# Results for crystals that contain carbon: density of states near the Fermi level, mean nearest-neighbour distance and density

The table lists the density of states near the Fermi level, mean nearest-neighbour distance and density of 10 crystals that contain carbon, calculated with PW91 in VASP. Unlike the other columns, the mean atomic mass comes directly from the formula, not from the calculations. With PW91, volumes usually come out slightly too large and densities slightly too low.

| crystal | structure | DOS within 0.2 eV of the Fermi level (states/eV per atom) | mean nearest-neighbour distance (Å) | density (g/cm³) | mean atomic mass (u) |
|---|---|---|---|---|---|
| TaNbC2 | R-3m | 0.35 | 2.241 | 10.9 | 74.5 |
| V2InC | P6_3/mmc | 0.68 | 2.262 | 7.0 | 57.2 |
| Ti2InC | P6_3/mmc | 0.33 | 2.357 | 6.1 | 55.6 |
| TiMoC | I-4m2 | 0.60 | 2.048 | 6.6 | 51.9 |
| ScAgC2 | P4/nmm | 0.22 | 1.809 | 5.6 | 44.2 |
| MgNi3C | Pm-3m | 0.88 | 2.069 | 6.3 | 42.5 |
| NbVBC | R3m | 0.49 | 2.167 | 6.5 | 41.7 |
| YC2 | I4/mmm | 0.26 | 1.681 | 4.5 | 37.6 |
| Ti2CS | P6_3/mmc | 0.27 | 2.250 | 4.6 | 35.0 |
| SiC | rock salt | 0.15 | 2.030 | 4.0 | 20.0 |

The density of states near the Fermi level ranges from 0.15 states/eV per atom for SiC to 0.88 states/eV per atom for MgNi3C. Most crystals with a higher density also show a higher density of states near the Fermi level, although the pattern is not strict. The tendency does not hold for TaNbC2 and MgNi3C. With 10.9 g/cm³ against 6.3 g/cm³, TaNbC2 leads in density, while its density of states near the Fermi level of 0.35 states/eV per atom is lower than the 0.88 states/eV per atom of MgNi3C.